Yttrium-doped crystals that contain oxygen, calculated distance to the site's neighbours, change in volume per atom and maximum gap near the Fermi level

For 9 yttrium-doped crystals that contain oxygen we calculated the distance to the site's neighbours, change in volume per atom and maximum gap near the Fermi level with PBEsol in VASP. The values are set out in the following table.

```
crystal     crystal structure                     defect  mean distance to neighbours (Å)  change in volume (%)  max. gap near the Fermi level (eV)
SrTiO3       cubic perovskite  Y-doped, cell of 40 atoms                           2.6702                  -0.6                               2.013
La2TaNbO8                  P2  Y-doped, cell of 24 atoms                           2.4003                  -2.7                               3.501
La2Ti2SiO9               C2/m  Y-doped, cell of 28 atoms                           2.4000                  -2.2                               2.729
KLaO2                    R-3m  Y-doped, cell of 28 atoms                           2.3195                  -1.9                               3.747
La2O3                    Ia-3  Y-doped, cell of 40 atoms                           2.3092                  -1.2                               3.361
La2SO2                  P-3m1  Y-doped, cell of 30 atoms                           2.2795                  -1.4                               2.951
Zr3HfO8                  Amm2  Y-doped, cell of 24 atoms                           2.2740                   2.1                               4.192
ZrCdO3                    R3c  Y-doped, cell of 30 atoms                           2.2442                   2.0                               2.595
Sr2ZrTiO6                I4/m  Y-doped, cell of 40 atoms                           2.1885                   1.9                               2.730
```

The data suggest that the change in volume per atom is generally smaller for crystals with a larger distance to the site's neighbours. Compare Y-doped SrTiO3 with Y-doped KLaO2: distance to the site's neighbours 2.6702 Å against 2.3195 Å, change in volume per atom -0.6 % against -1.9 %. Here the larger distance to the site's neighbours comes with a larger change in volume per atom, contrary to the tendency.